### Results for crystals that contain germanium: density, mean nearest-neighbour distance and formation energy

For 11 crystals that contain germanium, the density, mean nearest-neighbour distance and formation energy were calculated with WC, using SIESTA, and are collected in the following table.

```
crystal,density (g/cm³),mean nearest-neighbour distance (Å),formation energy (eV/atom)
Ni8Si6GeSn (Amm2),7.0,2.3379,-0.38
Pt2Ru2Si3Ge (Pm),10.7,2.4328,-0.59
Ni2Pt2Si3Ge (Pm),9.9,2.3362,-0.54
ZrHfGe2O8 (Pm),6.8,1.8760,-2.54
Ti2GeSnO8 (Cmm2),5.3,1.9417,-2.45
La2GePbO6 (P4/mmm),7.5,2.1767,-1.93
NiPtSiGe (Pm),10.3,2.3705,-0.51
GeO2 (Pbcn),6.1,1.8915,-1.61
Ge2SnTe3 (Immm),6.3,3.0009,-0.16
Mg8Si3Ge (Pm-3m),2.3,2.7553,-0.20
Ge9Sn (R3m),5.2,2.4960,0.02
```

The formation energy and the mean nearest-neighbour distance broadly rise together: the crystals with a higher formation energy mostly have a larger mean nearest-neighbour distance. An exception is seen with Ni8Si6GeSn and Pt2Ru2Si3Ge: Ni8Si6GeSn has the higher formation energy (-0.38 eV/atom against -0.59 eV/atom), yet its mean nearest-neighbour distance (2.3379 Å) is smaller than that of Pt2Ru2Si3Ge (2.4328 Å). The formation energy ranges from -2.54 eV/atom for ZrHfGe2O8 to 0.02 eV/atom for Ge9Sn.